Crystals of space group P2/m: lattice parameter b, lattice parameter c and mean nearest-neighbour distance

Each row gives the calculated lattice parameter b, lattice parameter c and mean nearest-neighbour distance of one of 8 crystals of space group P2/m (CHGNet 0.3.0+D3(BJ), the chgnet package).

\begin{tabular}{lrrr}
\hline
crystal & b (Å) & c (Å) & mean nearest-neighbour distance (Å) \\
\hline
HfGe3O8 & 2.99 & 9.094 & 1.925 \\
TiGe3O8 & 2.91 & 9.009 & 1.906 \\
MgZnCl4 & 3.61 & 6.126 & 2.481 \\
ZrHfMo2O8 & 3.57 & 6.185 & 2.170 \\
HfTiS4 & 3.48 & 6.034 & 2.445 \\
SiGe3O8 & 2.85 & 8.781 & 1.845 \\
Ge3SnO8 & 2.99 & 9.111 & 1.926 \\
ZrSnS4 & 3.66 & 6.360 & 2.564 \\
\hline
\end{tabular}

The lattice parameter b mostly rises with the mean nearest-neighbour distance: a larger mean nearest-neighbour distance tends to come with a larger lattice parameter b. HfTiS4 goes against this: its mean nearest-neighbour distance is larger than that of ZrHfMo2O8 (2.445 Å against 2.170 Å), yet its lattice parameter b is smaller (3.48 Å against 3.57 Å). Of all entries, ZrSnS4 has the largest mean nearest-neighbour distance, at 2.564 Å, while SiGe3O8 has the smallest, at 1.845 Å.